For 12 crystals that contain indium I calculated the density, volume per atom and formation energy with HSE06, using the unnamed code, and collected the results below.

| crystal | structure | density (g/cm³) | volume per atom (Å³) | formation energy (eV/atom) |
|---|---|---|---|---|
| AlInPt6 | P4/mmm | 17.8 | 15.340 | -0.68 |
| In6Sb3As2P | Cm | 5.5 | 31.181 | -0.25 |
| AlGaInSb3 | Cm | 5.2 | 30.979 | -0.25 |
| InAu | NiAs type | 11.5 | 22.562 | -0.24 |
| AlInIr6 | P4/mmm | 18.4 | 14.598 | -0.17 |
| AlInAu6 | P4/mmm | 15.5 | 17.669 | -0.16 |
| In6Bi2Sb3P | Cm | 6.0 | 34.392 | -0.15 |
| InCu5 | P-62m | 8.9 | 13.518 | -0.02 |
| Ga3In5 | Fmmm | 6.8 | 23.740 | 0.05 |
| Ga7In | I4/mmm | 6.4 | 19.619 | 0.07 |
| InSn | NiAs type | 6.7 | 29.050 | 0.14 |
| In6Sb3PN2 | Cm | 5.9 | 26.301 | 0.20 |

The highest formation energy belongs to In6Sb3PN2 (0.20 eV/atom), the lowest to AlInPt6 (-0.68 eV/atom). Sorting by density tells little about formation energy. The two look unrelated in this set. 4 of the crystals contain aluminium. Their formation energy averages -0.32 eV/atom, while the others come to -0.02 eV/atom.